Layer spacing, mean nearest-neighbour distance and interlayer binding energy of sheets that contain sulfur

For 12 sheets that contain sulfur, the layer spacing, mean nearest-neighbour distance and interlayer binding energy were calculated with LDA using GPAW, and the results are collected in the table below.

| crystal | form | layer spacing (Å) | mean nearest-neighbour distance (Å) | binding energy of the two layers (J/m²) |
|---|---|---|---|---|
| NbS2 | turned 180°, S over S | 6.34 | 2.441 | 0.15 |
| SnS2 | parallel, S over a deeper S | 5.68 | 2.552 | 0.18 |
| WS2 | parallel, S over a hollow | 6.06 | 2.384 | 0.19 |
| HfTeS | turned 180°, Te over Hf | 6.32 | 2.616 | 0.17 |
| TaS2 | turned 180°, S over Ta | 5.98 | 2.443 | 0.23 |
| WTeS | turned 180°, S over Te | 7.16 | 2.494 | 0.10 |
| In2SeS | parallel, S over In | 8.01 | 2.554 | 0.16 |
| WSeS | parallel, S over a hollow | 6.27 | 2.427 | 0.19 |
| Ga2SeS | turned 180°, S over Ga | 7.77 | 2.384 | 0.14 |
| GeSeS | parallel, S over Se | 6.54 | 2.446 | 0.09 |
| ZrS2 | turned 180°, S over a deeper S | 5.74 | 2.528 | 0.18 |
| HfSeS | parallel, S over S | 5.84 | 2.551 | 0.21 |

The highest interlayer binding energy here is that of TaS2, 0.23 J/m², and the lowest is found for GeSeS, 0.09 J/m². Crystals with a larger layer spacing tend to have a lower interlayer binding energy, although the trend is not perfect. The trend does not hold everywhere. Compare TaS2 and SnS2, with a layer spacing of 5.98 Å and 5.68 Å respectively. Although TaS2 has the larger layer spacing, its interlayer binding energy of 0.23 J/m² is higher than the 0.18 J/m² found for SnS2.